Table of calculated density of states near the Fermi level and density for crystals of two elements

Calculations with VASP at the r2SCAN-L level yielded the density of states near the Fermi level and density reported below for 12 crystals of two elements. The column of mean atomic masses is derived from the formulas and is not a result of the calculations.

| crystal | structure | DOS within 0.2 eV of the Fermi level (states/eV per atom) | density (g/cm³) | mean atomic mass (u) |
|---|---|---|---|---|
| Al5W | R32 | 0.258 | 5.88 | 53.1 |
| AlSb | NiAs type | 0.352 | 5.29 | 74.4 |
| In2Ag | P4/mmm | 0.364 | 7.91 | 112.5 |
| PtGe2 | Pnnm | 0.381 | 10.40 | 113.4 |
| AuBi | NiAs type | 0.418 | 12.86 | 203.0 |
| HfW2 | cubic Laves | 0.424 | 16.50 | 182.1 |
| PdTe | NiAs type | 0.555 | 8.79 | 117.0 |
| PtW3 | Pm-3n | 0.932 | 19.45 | 186.7 |
| VMo | Cmmm | 0.935 | 8.38 | 73.4 |
| Ti3Ga | Cu3Au type | 1.000 | 5.51 | 53.3 |
| Hf3Pt | Pm-3n | 1.114 | 15.49 | 182.6 |
| AuPd3 | Cmmm | 1.500 | 13.42 | 129.1 |

Of all entries, PtW3 shows the highest density, 19.45 g/cm³, and AlSb the lowest, 5.29 g/cm³. In general, a higher density goes along with a higher mean atomic mass in this set. Not all pairs follow the trend. For HfW2, the density is higher than for AuBi (16.50 g/cm³ against 12.86 g/cm³), while the mean atomic mass of HfW2 (182.1 u) is lower than that of AuBi (203.0 u). The atoms of AuBi take up more room than those of HfW2 (26.218 Å³ against 18.326 Å³ per atom), and this outweighs their greater mass, so that AuBi is the less dense of the two. For the 3 crystals that contain platinum, the mean density amounts to 15.11 g/cm³, whereas the other crystals have a mean of 9.39 g/cm³.